### Point defects in crystals that contain antimony: defect formation energy, outward shift of the neighbours and maximum shift of a host atom

For 9 point defects in crystals that contain antimony, the defect formation energy, outward shift of the neighbours and maximum shift of a host atom were calculated with PBE using the unnamed code, and the results are collected in the table below.

| crystal | crystal structure | defect | defect formation energy (eV) | mean outward shift of neighbours (Å) | max. shift of a host atom (Å) |
|---|---|---|---|---|---|
| Ga4B2SbP5 | P3m1 | Ga vacancy (site 1 of 4), cell of 35 atoms | 1.99 | −0.33 | 0.350 |
| AlGaIn2Sb4 | Cm | Sb vacancy (next to 1 Al, 2 Ga and 1 In), cell of 31 atoms | 2.57 | −0.25 | 1.249 |
| GaInSb2 | P-4m2 | Sb vacancy (next to 4 In), cell of 23 atoms | 1.80 | −0.22 | 1.185 |
| Sb2Te3 | – | Te vacancy (3-fold site), sheet, cell of 44 atoms | 1.02 | −0.07 | 0.143 |
| ZnSb2O4 | P4_2/mbc | O vacancy (next to 2 Sb and 1 Zn), cell of 27 atoms | 3.34 | −0.07 | 0.213 |
| PtSb2 | Pa-3 | Sb vacancy, cell of 23 atoms | 2.38 | −0.03 | 0.312 |
| LaFe4Sb12 | Im-3 | Fe vacancy, cell of 33 atoms | 1.20 | 0.00 | 0.025 |
| La4BiSb3 | Pm-3m | La vacancy (next to 2 Bi and 4 Sb), cell of 31 atoms | 5.15 | 0.02 | 0.056 |
| In3Sb2As | Imm2 | Sb-on-As antisite, cell of 30 atoms | 0.24 | 0.14 | 0.146 |

Of the crystals listed, the La vacancy in La4BiSb3 has the highest defect formation energy, at 5.15 eV, and the Sb-on-As antisite in In3Sb2As the lowest defect formation energy, at 0.24 eV. Within this set, knowing the maximum shift of a host atom of a crystal says little about its defect formation energy.

The defects considered carry no charge. Their energies assume that atoms are exchanged with the pure elements.